Table of densities of states near the Fermi level for crystals of space group Pm-3n

The table below lists the densities of states near the Fermi level of 8 crystals of space group Pm-3n, calculated with PBEsol in SIESTA 5.4.2. The mean atomic mass column is taken from the formula rather than from the calculations.

```json
[
  {"crystal": "Ti", "mean atomic mass (u)": 47.87, "DOS within 0.2 eV of the Fermi level (states/eV per atom)": 2.4},
  {"crystal": "Nb3Sn", "mean atomic mass (u)": 99.36, "DOS within 0.2 eV of the Fermi level (states/eV per atom)": 1.5},
  {"crystal": "W", "mean atomic mass (u)": 183.84, "DOS within 0.2 eV of the Fermi level (states/eV per atom)": 0.3},
  {"crystal": "V3Sn", "mean atomic mass (u)": 67.88, "DOS within 0.2 eV of the Fermi level (states/eV per atom)": 1.4},
  {"crystal": "V3Pt", "mean atomic mass (u)": 86.98, "DOS within 0.2 eV of the Fermi level (states/eV per atom)": 1.3},
  {"crystal": "Re3Si", "mean atomic mass (u)": 146.68, "DOS within 0.2 eV of the Fermi level (states/eV per atom)": 0.9},
  {"crystal": "Ta3Sn", "mean atomic mass (u)": 165.39, "DOS within 0.2 eV of the Fermi level (states/eV per atom)": 1.2},
  {"crystal": "GaMo3", "mean atomic mass (u)": 89.39, "DOS within 0.2 eV of the Fermi level (states/eV per atom)": 0.4}
]
```

At 2.4 states/eV per atom, the density of states near the Fermi level of Ti is the highest in the set. At the other end, W has a density of states near the Fermi level of 0.3 states/eV per atom. Sorting the table by mean atomic mass shows the density of states near the Fermi level generally decreasing, with some exceptions. The tendency does not hold for Nb3Sn and V3Pt. The mean atomic mass is 99.36 u for Nb3Sn and 86.98 u for V3Pt, while the density of states near the Fermi level is 1.5 states/eV per atom and 1.3 states/eV per atom respectively, so the density of states near the Fermi level of Nb3Sn is higher.